The table below collects the minimum direct gap and effective hole mass for 12 crystals that contain titanium, computed with mBJ in VASP. One thing to keep in mind is that the structures were relaxed beforehand with a different method, PBE. One column doesn't come from the calculations at all. The mean atomic mass follows directly from each formula.

\begin{tabular}{lrrrr}
\hline
crystal & structure & mean atomic mass (u) & minimum direct gap (eV) & hole mass (mₑ) \\
\hline
TiO2 & rutile & 26.6 & 2.68 & 2.47 \\
TiSiN2O & Cc & 24.0 & 3.02 & 2.54 \\
TiSnPb2O6 & P4mm & 67.7 & 3.41 & 0.83 \\
TiO2 & Pbcn & 26.6 & 3.39 & 1.52 \\
ZrTiSn2O6 & Pmm2 & 47.3 & 2.57 & 0.65 \\
TiSi2O6 & C222 & 22.2 & 4.95 & 2.80 \\
Sr3Ti2SnO9 & P-3m1 & 41.4 & 3.50 & 1.37 \\
ZrTiGe2O6 & Pmm2 & 38.0 & 2.91 & 0.93 \\
TiSiO4 & P-42\_1m & 23.3 & 2.91 & 2.09 \\
Ti2SnPb3O9 & Cm & 65.3 & 2.92 & 0.79 \\
TiSiPb2O6 & P4/mmm & 58.6 & 1.88 & 0.52 \\
ZrTiGe2O6 & I4mm & 38.0 & 3.33 & 0.85 \\
\hline
\end{tabular}

As a rough rule in this table, a higher mean atomic mass goes along with a smaller effective hole mass, with some exceptions. Not every pair fits. With 67.7 u, TiSnPb2O6 has a higher mean atomic mass than ZrTiSn2O6 (47.3 u), and still its effective hole mass of 0.83 mₑ is larger than that of ZrTiSn2O6, 0.65 mₑ. The 3 crystals that contain lead have a mean effective hole mass of 0.71 mₑ, and the rest a mean of 1.69 mₑ.